Mean nearest-neighbour distance, density and Fermi velocity in crystals that contain scandium

For 8 crystals that contain scandium, mean nearest-neighbour distance, density and Fermi velocity were calculated with WC, using Quantum ESPRESSO 7.5. The results are collected below. The mean atomic mass is not a calculated result. It follows from the chemical formula.

```
crystal             mean nearest-neighbour distance (Å)  mean atomic mass (u)  density (g/cm³)  mean Fermi velocity (×10⁵ m/s)
ScInAg2 (Heusler)                                2.8953                  93.9             8.34                            6.28
LiSc2Pt (Heusler)                                2.8294                  73.0             6.95                            2.32
ScIn3 (Cu3Au type)                               3.1497                  97.4             7.32                            6.46
Sc2ZnIr (Heusler)                                2.8044                  86.9             8.50                            5.24
ScCdAg2 (Heusler)                                2.8798                  93.3             8.43                            5.29
MgScAg2 (Heusler)                                2.8856                  71.3             6.40                            5.31
Sc2ZnPd (Heusler)                                2.8470                  65.4             6.12                            4.65
ScAl (Fd-3m)                                     2.9095                  36.0             3.15                            2.89
```

In general, the mean atomic mass increases with the Fermi velocity, though not in every case. The trend does not always hold. MgScAg2 has a higher Fermi velocity than Sc2ZnIr (5.31 ×10⁵ m/s against 5.24 ×10⁵ m/s), yet its mean atomic mass is lower: 71.3 u compared with 86.9 u. At 6.46 ×10⁵ m/s, the Fermi velocity of ScIn3 is the highest in the table. At 2.32 ×10⁵ m/s, that of LiSc2Pt is the lowest.